The effective electron mass and band gap of crystals that contain yttrium

Below you will find 13 crystals that contain yttrium. Their effective electron mass and band gap were calculated with WC, and Quantum ESPRESSO 7.5 was the program used. One detail to keep in mind is that the crystal structures were relaxed with PBEsol before these calculations were made.

| crystal | structure | electron mass (mₑ) | band gap (eV) |
|---|---|---|---|
| Y3AlO6 | R3 | 0.528 | 4.583 |
| LaYAl2O6 | R32 | 1.282 | 4.558 |
| Y2SiGeO7 | Cm | 0.473 | 4.469 |
| LuYO3 | P3m1 | 0.802 | 4.326 |
| YAlO3 | R32 | 0.477 | 4.127 |
| LaYO3 | P3m1 | 0.980 | 3.988 |
| YGaO3 | R3c | 0.453 | 3.759 |
| YTaO4 | P2_1 | 1.395 | 3.103 |
| LuYAl2O6 | P4/mmm | 0.449 | 2.932 |
| YInO3 | P3m1 | 0.300 | 1.970 |
| YGaN2 | R-3m | 0.404 | 1.455 |
| YGaO3 | P3m1 | 0.271 | 1.373 |
| YGa4InN6 | P3m1 | 0.137 | 0.713 |

One trend stands out: when the effective electron mass is larger, the band gap is in most cases larger too. Looking closely, YTaO4 and Y2SiGeO7 do not fit the pattern. The effective electron mass is 1.395 mₑ for YTaO4 and 0.473 mₑ for Y2SiGeO7, while the band gap is 3.103 eV for YTaO4 and 4.469 eV for Y2SiGeO7, so the band gap of YTaO4 is smaller. Looking down the column, YTaO4 has the largest effective electron mass in the table (1.395 mₑ), while YGa4InN6 has the smallest (0.137 mₑ).